The calculations used PET-MAD-S 1.6 as implemented in UPET 0.3.1. They were carried out for 9 films that contain phosphorus. The table gives the resulting surface energy and mean nearest-neighbour distance.

```
crystal             crystal structure    film  surface energy (J/m²)  mean nearest-neighbour distance (Å)
SnP(110)                         I4mm   5.4 Å                  0.431                                 2.62
Ga5SbAs2P2(010)                    Cm   4.0 Å                  0.560                                 2.36
Li4CdP2(11-20)                   R-3m   6.6 Å                  0.594                                 2.42
Al3GaSb3P(010)                     Cm   6.3 Å                  0.668                                 2.50
AlBP2(100)                       C2/m  11.7 Å                  0.715                                 1.99
Al2In3As2P3(11-20)                R3m   6.1 Å                  0.740                                 2.44
InP(110)                  zinc blende   6.3 Å                  0.781                                 2.53
Al2GaInP4(010)                     Cm   6.0 Å                  0.927                                 2.36
TaNbAsP(010)                     Imm2   5.1 Å                  2.667                                 2.52
```

The largest mean nearest-neighbour distance in the table belongs to SnP(110), with 2.62 Å. The smallest belongs to AlBP2(100), with 1.99 Å. Sorting the crystals by surface energy does not put them in any clear order of mean nearest-neighbour distance.